# A table of maximum atomic spin moment and mean nearest-neighbour distance for crystals that contain palladium

Here we look at 9 crystals that contain palladium. Their maximum atomic spin moment and mean nearest-neighbour distance were calculated with PBEsol, using VASP, and are given in the table.

```
crystal      structure  max. spin moment of an atom (μB)  mean nearest-neighbour distance (Å)
Mn2Pd5Pt        P4/mmm                              3.81                                 2.72
Mn2Ni4PdPt        Pmm2                              3.44                                 2.51
Fe2Pd3Pt3         P4mm                              3.22                                 2.71
FePd3             C2/m                              3.13                                 2.65
Co3PdIr           P2/m                              1.91                                 2.51
ZnCo3Ni3Pd        P4mm                              1.72                                 2.47
Co3PdB2           Fmm2                              0.91                                 2.14
Co3Pd3Si2Ge        P-6                              0.54                                 2.35
Co7PdSi4          Pmm2                              0.44                                 2.30
```

In general, the maximum atomic spin moment and the mean nearest-neighbour distance go up together, although not in every case. Mn2Ni4PdPt and FePd3 depart from this pattern. The maximum atomic spin moment is larger for Mn2Ni4PdPt (3.44 μB) than for FePd3 (3.13 μB), yet the mean nearest-neighbour distance of Mn2Ni4PdPt, at 2.51 Å, is smaller than the 2.65 Å found for FePd3. Of all the crystals in the table, Mn2Pd5Pt has the largest mean nearest-neighbour distance (2.72 Å) and Co3PdB2 the smallest (2.14 Å).